### Calculated values of effective electron mass and minimum direct gap for a set of crystals that contain indium

The table below lists the effective electron mass and minimum direct gap of 7 crystals that contain indium, all calculated with SCAN in GPAW. The structures used here were relaxed beforehand with PBE.

```
crystal	electron mass (mₑ)	minimum direct gap (eV)
Sc2GaInO6 (R3)	0.425	3.6
AlGaIn2O6 (R3)	0.238	2.6
YScAlInO6 (R3)	0.464	4.4
AlGaInN3 (Cm)	0.177	1.6
AlIn5P6 (P3m1)	0.084	1.1
ScInN2 (P3m1)	0.211	1.6
GaIn3S6 (R3)	0.081	0.8
```

Looking at effective electron mass and minimum direct gap side by side, most crystals with a larger effective electron mass also show a larger minimum direct gap. Of all entries, GaIn3S6 has the smallest effective electron mass and YScAlInO6 the largest, at 0.081 mₑ and 0.464 mₑ respectively.